## Computed mean nearest-neighbour distance and ionisation energy of films with (110) faces that contain oxygen

The table lists 17 films with (110) faces that contain oxygen with their mean nearest-neighbour distance and ionisation energy, calculated with LDA in VASP.

```
crystal         crystal structure                     film  mean nearest-neighbour distance (Å)  ionisation energy (eV)
SrO(110)                rock salt                    9.0 Å                                2.428                     3.4
MgZnO2(110)                P4/mmm                    6.3 Å                                2.084                     4.7
MgO(110)                rock salt                    8.8 Å                                2.015                     4.9
Si6SbN5O3(110)                  –  14 Å, Sb at the surface                                1.716                     5.2
ZrHfO4(110)                I4_1/a                    5.3 Å                                2.048                     5.4
MgCd3O4(110)                    –  14 Å, Mg at the surface                                2.071                     5.4
CdO(110)              zinc blende                    7.1 Å                                2.107                     6.1
Ta2O5(110)                   Cmmm                   11.0 Å                                1.899                     6.8
Si2N2O(110)                     –   14 Å, N at the surface                                1.652                     7.0
HfO2(110)                  rutile                   10.1 Å                                1.996                     7.2
Sc2Si2O7(110)                C2/m                   10.1 Å                                1.702                     7.5
In2Si2O7(110)                C2/m                   10.3 Å                                1.716                     7.6
TiO2(110)                P4_2/mnm                    6.4 Å                                1.837                     7.8
SiO2(110)                  rutile                    8.8 Å                                1.726                     8.0
ZrSiO4(110)              I4_1/amd                    4.6 Å                                1.722                     8.1
HfSiO4(110)              I4_1/amd                    4.6 Å                                1.719                     8.1
GaPO4(110)                 C222_1                    4.8 Å                                1.588                     8.6
```

- Crystals with a higher ionisation energy mostly have a smaller mean nearest-neighbour distance.
- HfO2(110) and Si6SbN5O3(110) go against this tendency: HfO2(110) has the higher ionisation energy (7.2 eV against 5.2 eV), yet its mean nearest-neighbour distance, 1.996 Å, is larger than that of Si6SbN5O3(110), 1.716 Å.
- SiO2(110) and Si2N2O(110) also do not follow the rule. Judged by ionisation energy, SiO2(110) ranks above Si2N2O(110) (8.0 eV against 7.0 eV), whereas its mean nearest-neighbour distance is larger than that of Si2N2O(110), at 1.726 Å compared with 1.652 Å.
- Among these crystals, GaPO4(110) has the smallest mean nearest-neighbour distance, 1.588 Å, while that of SrO(110) is largest, 2.428 Å.